Films that contain aluminium compared by mean nearest-neighbour distance and surface energy

None of the numbers in this table were measured. They are the mean nearest-neighbour distance and surface energy of 8 films that contain aluminium, computed with PET-OMAD-S+D3(BJ) in UPET.

| crystal | crystal structure | film | mean nearest-neighbour distance (Å) | surface energy (J/m²) |
|---|---|---|---|---|
| Al2GaIn2As5(11-20) | R3m | 4.1 Å | 2.47 | 0.8 |
| Al2SbP(11-20) | R3m | 10.3 Å | 2.41 | 0.9 |
| Al3Ga2As3P2(11-20) | R3m | 5.9 Å | 2.38 | 1.1 |
| Al5As2P3(11-20) | R3m | 7.9 Å | 2.35 | 1.2 |
| Al2AsP(11-20) | R3m | 3.9 Å | 2.33 | 1.0 |
| Al4GaP5(100) | Imm2 | 5.8 Å | 2.32 | 1.3 |
| GaAlP2(11-20) | P3m1 | 5.7 Å | 2.32 | 1.2 |
| AlGa5N6(10-10) | P31m | 4.8 Å | 1.86 | 2.3 |

On the whole, the mean nearest-neighbour distance and the surface energy move in opposite directions: where the mean nearest-neighbour distance is larger, the surface energy is usually lower. The tendency does not hold everywhere. Compared with Al2AsP(11-20), Al3Ga2As3P2(11-20) has a larger mean nearest-neighbour distance (2.38 Å against 2.33 Å) but a higher surface energy (1.1 J/m² against 1.0 J/m²). The 4 crystals that contain arsenic have a mean surface energy of 1.0 J/m², while the rest average 1.4 J/m². Of all the crystals in the table, AlGa5N6(10-10) has the highest surface energy, at 2.3 J/m², and Al2GaIn2As5(11-20) has the lowest, at 0.8 J/m².